Table of band gap, surface energy and mean nearest-neighbour distance for films that contain oxygen

This table holds band gap, surface energy and mean nearest-neighbour distance for 17 films that contain oxygen, each obtained from LDA calculations run in Quantum ESPRESSO.

\begin{tabular}{lrrrrr}
\hline
crystal & crystal structure & film & band gap (eV) & surface energy (J/m²) & mean nearest-neighbour distance (Å) \\
\hline
LiNbO3(0001) & R-3 & 13.9 Å & 3.98 & 0.4 & 1.91 \\
ZrHfO4(010) & Pc & 10.0 Å & 3.48 & 2.2 & 2.04 \\
SrTiO3(100) & I4/mcm & 5.4 Å & 3.25 & 1.2 & 1.94 \\
Al2O3(001) & C2/m & 5.4 Å & 3.17 & 1.3 & 1.74 \\
Sr2HfTiO6(100) & I4/m & 11.1 Å & 3.10 & 1.4 & 2.03 \\
KNO3(010) & Pnma & 10.6 Å & 2.38 & 0.4 & 1.53 \\
AlGaO3(11-20) & R3c & 9.7 Å & 2.38 & 2.1 & 1.84 \\
Al2CO(11-20) & P-6m2 & 8.6 Å & 2.32 & 1.5 & 1.92 \\
RbScO2(11-20) & R-3m & 4.8 Å & 2.09 & 1.2 & 2.22 \\
In2O3(0001) & R-3c & 7.2 Å & 1.63 & 1.3 & 2.04 \\
TiSiO4(010) & Cmmm & 12.5 Å & 1.04 & 1.3 & 1.79 \\
AlInCu2O4(010) & C2/m & 7.5 Å & 0.32 & 1.1 & 1.84 \\
CoHgPd2O4(100) & C2/m & 17.7 Å & 0.00 & 2.1 & 1.93 \\
MgCuO2(001) & I4\_1/amd & 4.5 Å & 0.00 & 0.6 & 1.99 \\
LiInO(110) & P4/mmm & 4.1 Å & 0.00 & 0.7 & 2.09 \\
Ti3O5(001) & Cmcm & 9.7 Å & 0.00 & 1.3 & 1.87 \\
BaSrCuO3(010) & Imm2 & 6.0 Å & 0.00 & 1.1 & 2.10 \\
\hline
\end{tabular}

Sorting by mean nearest-neighbour distance gives no recognizable pattern in band gap. RbScO2(11-20) has the largest mean nearest-neighbour distance in the table, 2.22 Å, and KNO3(010) the smallest, 1.53 Å. SrTiO3(100): mean nearest-neighbour distance 1.94 Å, band gap 3.25 eV. CoHgPd2O4(100): mean nearest-neighbour distance 1.93 Å, band gap 0.00 eV. Close in mean nearest-neighbour distance, far apart in band gap.